### Crystals that contain lithium compared by band gap, Young's modulus and volume per atom

The band gap, Young's modulus and volume per atom of 7 crystals that contain lithium were calculated with SCAN, using GPAW 26.7.0, and are collected in the table.

| crystal | structure | band gap (eV) | Young's modulus (GPa) | volume per atom (Å³) |
|---|---|---|---|---|
| Li3AuO | Pm-3m | 1.5 | 92.19 | 12.227 |
| CaLiH3 | cubic perovskite | 1.8 | 123.21 | 9.379 |
| LiH | rock salt | 3.6 | 92.85 | 8.107 |
| LiI | rock salt | 5.0 | 35.43 | 27.283 |
| LiBr | rock salt | 5.9 | 47.08 | 20.583 |
| LiCl | rock salt | 7.3 | 61.54 | 16.693 |
| LiF | rock salt | 10.1 | 141.42 | 8.071 |

Of all the entries, LiF has the highest Young's modulus, at 141.42 GPa. The lowest is that of LiI, at 35.43 GPa. Crystals with a larger volume per atom mostly have a lower Young's modulus.

The tendency does not hold for CaLiH3 and LiH. Although CaLiH3 has the larger volume per atom of the two (9.379 Å³, 8.107 Å³), its Young's modulus of 123.21 GPa is higher than the 92.85 GPa of LiH. The Young's modulus decreases steadily down the group in LiF 141.42 GPa, LiCl 61.54 GPa, LiBr 47.08 GPa, LiI 35.43 GPa. LiH (8.107 Å³) and LiF (8.071 Å³) are close in volume per atom. Their Young's moduli, 92.85 GPa and 141.42 GPa, are not.